We calculated the mean nearest-neighbour distance and density of 8 crystals that contain arsenic with PBEsol+D3(BJ) in SIESTA 5.4.2, and the table collects the results.

```
crystal       structure  mean nearest-neighbour distance (Å)  density (g/cm³)
Sb2As2Te5Se          Pm                                2.868              6.7
In4Sb2AsP            Pm                                2.630              5.6
GaIn5Sb3AsP2         Pm                                2.590              5.5
Ga4Sb2AsP            Pm                                2.447              5.3
Ga4SbAs2P          Amm2                                2.424              5.2
Ga2AsP            P-4m2                                2.384              4.8
GaAlAs2           P-4m2                                2.447              4.5
Al4Sb2AsP            Pm                                2.460              3.8
```

Among these crystals, Al4Sb2AsP has the lowest density, 3.8 g/cm³, while that of Sb2As2Te5Se is highest, 6.7 g/cm³. Comparing any two crystals, the one with the larger mean nearest-neighbour distance usually has the higher density too. The tendency does not hold for Al4Sb2AsP and Ga4SbAs2P. Although Al4Sb2AsP has the larger mean nearest-neighbour distance, 2.460 Å compared with 2.424 Å, its density of 3.8 g/cm³ is lower than the 5.2 g/cm³ of Ga4SbAs2P. Although the mean nearest-neighbour distance of Ga4Sb2AsP (2.447 Å) is close to that of Al4Sb2AsP (2.460 Å), their densities differ clearly: 5.3 g/cm³ against 3.8 g/cm³. One element descends its group in the series Al4Sb2AsP 3.8 g/cm³, Ga4Sb2AsP 5.3 g/cm³, In4Sb2AsP 5.6 g/cm³, and the density becomes larger at each step.